# Crystals of space group P4/nmm compared by mean nearest-neighbour distances

For 9 crystals of space group P4/nmm, we calculated the mean nearest-neighbour distances with EAM, using LAMMPS. The results are collected in the table that follows. Unlike the other columns, the mean atomic mass requires no calculation of the crystal. The formula alone fixes it.

| crystal | mean nearest-neighbour distance (Å) | mean atomic mass (u) |
|---|---|---|
| AgPb | 2.9821 | 158 |
| AgAu | 2.8517 | 152 |
| Ta4Co2WMo | 2.7397 | 140 |
| TaMo | 2.7805 | 138 |
| TiTa | 2.8384 | 114 |
| TiCuW | 2.6681 | 98 |
| Cu2Ag3 | 2.7093 | 90 |
| ZrCu | 2.6696 | 77 |
| TiCu | 2.6125 | 56 |

There is a general tendency in the table for a higher mean atomic mass to go along with a larger mean nearest-neighbour distance. The tendency does not hold everywhere. Compared with TiTa, Ta4Co2WMo has a higher mean atomic mass (140 u against 114 u) but a smaller mean nearest-neighbour distance (2.7397 Å against 2.8384 Å). No crystal here exceeds AgPb in mean nearest-neighbour distance, which reaches 2.9821 Å, and none falls below TiCu, at 2.6125 Å.